Calculations with PET-MAD-S 1.6, performed in UPET, provide the lattice parameter a, maximum zone-centre phonon frequency without LO shift and density of the 7 crystals with the rock-salt structure that contain tellurium tabulated below.

| crystal | a (Å) | max. phonon at Γ, no LO shift (cm⁻¹) | density (g/cm³) |
|---|---|---|---|
| ScTe | 5.879 | 204 | 5.640 |
| LuTe | 6.010 | 141 | 9.257 |
| YTe | 6.154 | 169 | 6.171 |
| InTe | 6.236 | 81 | 6.641 |
| LaTe | 6.450 | 144 | 6.596 |
| BiTe | 6.458 | 91 | 8.300 |
| PbTe | 6.551 | 34 | 7.909 |

The data suggest an inverse link between density and maximum zone-centre phonon frequency without LO shift, in the sense that a lower maximum zone-centre phonon frequency without LO shift is mostly found together with a higher density. Against this tendency, LuTe has a higher density than InTe (9.257 g/cm³ and 6.641 g/cm³) but a higher maximum zone-centre phonon frequency without LO shift (141 cm⁻¹ and 81 cm⁻¹). Along the series ScTe 5.640 g/cm³, YTe 6.171 g/cm³, LaTe 6.596 g/cm³, in which a single element is replaced by the next one down its group, the density rises at each step.